Below are 16 crystals of space group Pm. For each one the table gives the Young's modulus, volume per atom and formation energy, as calculated with MACE-MPA-0+D3(BJ) in MACE.

```
crystal,Young's modulus (GPa),volume per atom (Å³),formation energy (eV/atom)
Sb2Te2Se,42.78,29.8,-0.20
HfPtSe3S,57.22,21.7,-0.84
Zn3BeCd4S8,59.64,21.4,-0.76
In8Te2Se5S,34.07,31.2,-0.45
Ga8Te2Se5S,49.05,25.7,-0.53
Si3Ge2SnN8,195.85,11.9,-0.63
Al4Ga2In2Te3Se5,37.19,28.0,-0.48
Mg3Zn4CdO8,99.00,12.5,-1.99
ScBiSb2Te6,46.28,31.6,-0.42
Bi2Sb2Te3Se3,41.13,30.1,-0.28
GeSnSe2S2,45.90,22.5,-0.35
HfSn3Se3S5,54.90,23.2,-0.76
Zn3Cd2HgS6,58.07,22.3,-0.68
Zn2CdHgS4,55.43,22.4,-0.62
Bi4Sb4Te5SeS6,44.22,28.2,-0.33
Bi2Sb6Te6SeS5,43.86,28.3,-0.26
```

There is a general tendency for the volume per atom to be larger in crystals whose formation energy is higher. Exceptions exist. Take Bi2Sb6Te6SeS5: its formation energy, −0.26 eV/atom, is higher than that of ScBiSb2Te6, −0.42 eV/atom. Yet its volume per atom, 28.3 Å³, is smaller than that of ScBiSb2Te6, 31.6 Å³. Si3Ge2SnN8 and HfPtSe3S are another exception: Si3Ge2SnN8 has the higher formation energy (−0.63 eV/atom against −0.84 eV/atom), yet its volume per atom is smaller (11.9 Å³ against 21.7 Å³).